Computed volume per atom and formation energy of crystals of space group Fm-3m that contain boron

Calculations with PBEsol in VASP 6.6.1 gave the volume per atom and formation energy for 7 crystals of space group Fm-3m that contain boron, which are tabulated below. Unlike the other columns, the mean atomic mass was derived from the formula rather than calculated.

| crystal | volume per atom (Å³) | formation energy (eV/atom) | mean atomic mass (u) |
|---|---|---|---|
| Sc6InSnB2 | 19.709 | -0.53 | 52.5 |
| Sc6TlSnB2 | 19.683 | -0.52 | 61.4 |
| LaGdB12 | 9.923 | -0.51 | 30.4 |
| CsB3H3 | 14.974 | -0.30 | 24.1 |
| KB3H3 | 11.772 | -0.29 | 10.7 |
| GdB12 | 8.028 | -0.26 | 22.1 |
| ZrB12 | 7.691 | -0.23 | 17.0 |

The largest volume per atom in the table was found for Sc6InSnB2, at 19.709 Å³, and the smallest for ZrB12, at 7.691 Å³. In general, a higher formation energy went together with a smaller volume per atom, although not in every case. One deviation concerned CsB3H3 and LaGdB12. Although CsB3H3 had the higher formation energy, with -0.30 eV/atom against -0.51 eV/atom, its volume per atom (14.974 Å³) was larger than that of LaGdB12 (9.923 Å³). For Sc6TlSnB2 and LaGdB12, the formation energy was almost equal (-0.52 eV/atom against -0.51 eV/atom), whereas the volume per atom differed clearly (19.683 Å³ against 9.923 Å³).